## Crystals of space group Pnnm and their calculated net spin moment per atom, volume per atom and band gap on the k-point mesh

We calculated the net spin moment per atom, volume per atom and band gap on the k-point mesh of 8 crystals of space group Pnnm using PBE+U as implemented in VASP, and the results are collected in the following table. A gap below 0.1 eV counts as zero. The mean atomic mass requires no calculation, as it is fixed by the chemical formula.

```
crystal	mean atomic mass (u)	net moment per atom (μB)	volume per atom (Å³)	gap on the k-point mesh (eV)
MgNi2B2O6	23.57	0.0	9.4	4.21
Mn2FeB2O6	25.76	0.0	10.7	2.94
K3YMn2O6	34.34	0.0	19.5	1.17
Fe2Co3O6	34.95	0.0	11.8	1.09
EuFe4Sn2	87.54	0.3	18.5	0.00
Eu3Ag8Sn3	119.64	1.5	24.1	0.00
CaGd2Au7Si4	131.84	0.0	19.4	0.00
Gd3Pt8Sn3	170.61	1.5	20.2	0.00
```

Among the crystals in the table, Eu3Ag8Sn3 has the largest volume per atom (24.1 Å³), whereas MgNi2B2O6 has the smallest (9.4 Å³). A higher mean atomic mass is mostly found in crystals whose volume per atom is also larger. For K3YMn2O6 and EuFe4Sn2 the tendency does not hold. With 19.5 Å³, the volume per atom of K3YMn2O6 is larger than the 18.5 Å³ of EuFe4Sn2, yet its mean atomic mass, 34.34 u, is lower than 87.54 u.